Computed ionisation energy, minimum direct gap and electron affinity, films that contain oxygen

For each of 6 films that contain oxygen, the ionisation energy, minimum direct gap and electron affinity were calculated with rVV10 using VASP and are given in the table below. Structural relaxation was done separately, with PBE, prior to these calculations.

```
crystal           crystal structure                     film  ionisation energy (eV)  minimum direct gap (eV)  electron affinity (eV)
LaCuSeO(100)                 P4/nmm                    4.1 Å                     4.1                     0.92                    3.22
Lu2Sc2SeO5(001)                   –  12 Å, Se at the surface                     5.0                     0.47                    4.55
HfO2(100)                  P4_2/nmc                    7.2 Å                     6.0                     3.68                    2.40
LuScO3(001)                       –   12 Å, O at the surface                     6.3                     3.73                    2.53
Na2TaNbO6(11-20)                R-3                   11.1 Å                     6.6                     2.86                    3.78
TiO2(100)                         –   14 Å, O at the surface                     7.7                     2.18                    5.56
```

The minimum direct gap ranges from 0.47 eV for Lu2Sc2SeO5(001) to 3.73 eV for LuScO3(001). Crystals with a larger electron affinity mostly have a smaller minimum direct gap. LuScO3(001) departs from the tendency relative to HfO2(100): a larger electron affinity (2.53 eV against 2.40 eV) with a larger minimum direct gap (3.73 eV against 3.68 eV).